### Elastic constant C11, mean nearest-neighbour distance and minimum optical phonon frequency for crystals that contain lanthanum

This table holds elastic constant C11, mean nearest-neighbour distance and minimum optical phonon frequency of 11 crystals that contain lanthanum. None of it is measured. I calculated everything with PBE in GPAW. I took the mean atomic mass from the formula, not from the calculations.

```
crystal     structure  mean atomic mass (u)  C11 (GPa)  mean nearest-neighbour distance (Å)  min. optical phonon at Γ (cm⁻¹)
LaB6            Pm-3m                  29.1        475                                 1.86                            182.9
Li2LaAl       Heusler                  44.9         71                                 3.03                            154.4
Li3LaSeC         P3m1                  41.8        111                                 2.39                             85.6
LaMgAlAu        F-43m                  96.8         80                                 3.12                             76.6
Li3LaBiP         P3m1                  66.6         94                                 2.74                             75.3
LaBi3      Cu3Au type                 191.5         55                                 3.55                             67.5
La2TiPbO6         R-3                  62.9        197                                 2.13                             61.5
RbLaCl4          R-3m                  61.0         38                                 2.94                             47.2
NaCaLaBr6        P312                  75.7         31                                 2.96                             34.0
NaCaLaI6         P312                 107.0         24                                 3.19                             29.2
La2Se2S         P-6m2                  93.6         73                                 2.92                            -52.6
```

LaB6 has the highest elastic constant C11 in the table, 475 GPa. NaCaLaI6 has the lowest, 24 GPa. Crystals with a higher elastic constant C11 mostly have a smaller mean nearest-neighbour distance. One exception: LaMgAlAu has a higher elastic constant C11 than RbLaCl4, 80 GPa against 38 GPa, but its mean nearest-neighbour distance is larger, 3.12 Å against 2.94 Å. A further case is LaBi3 and NaCaLaBr6. LaBi3 has a higher elastic constant C11 than NaCaLaBr6 (55 GPa vs. 31 GPa), while its mean nearest-neighbour distance is larger (3.55 Å vs. 2.96 Å). Negative values in the table stand for imaginary frequencies. Where one appears, I take the structure to be unstable in this form.